This table gathers calculated values of formation energy and net spin moment per atom for 7 crystals of three elements. The calculations used PBE and were run in VASP 6.6.1. Mean atomic masses are taken from the chemical formulas rather than from the calculations.

| crystal | structure | formation energy (eV/atom) | net moment per atom (μB) | mean atomic mass (u) |
|---|---|---|---|---|
| Fe2CoNi | Amm2 | -0.01 | 1.9 | 57.33 |
| MnCo2Sb | Heusler | -0.09 | 1.5 | 73.64 |
| Mn3ZnN | Pm-3m | -0.23 | 0.8 | 48.84 |
| Mn21Pb2B6 | Fm-3m | -0.03 | 0.8 | 56.31 |
| Ba3Mn4Si16 | I4/mmm | -0.07 | 0.3 | 47.00 |
| LuCoGe3 | Cmmm | -0.47 | 0.0 | 90.36 |
| CoMo9B6 | I4/m | -0.38 | 0.0 | 61.71 |

The formation energy and the net spin moment per atom broadly rise together: where the formation energy is higher, the net spin moment per atom is mostly larger. Compare Mn21Pb2B6 and MnCo2Sb: the formation energy is higher for Mn21Pb2B6 (-0.03 eV/atom against -0.09 eV/atom), while the net spin moment per atom of Mn21Pb2B6 is smaller (0.8 μB against 1.5 μB). The 4 crystals that contain manganese have a mean formation energy of -0.11 eV/atom, compared with -0.29 eV/atom for the rest.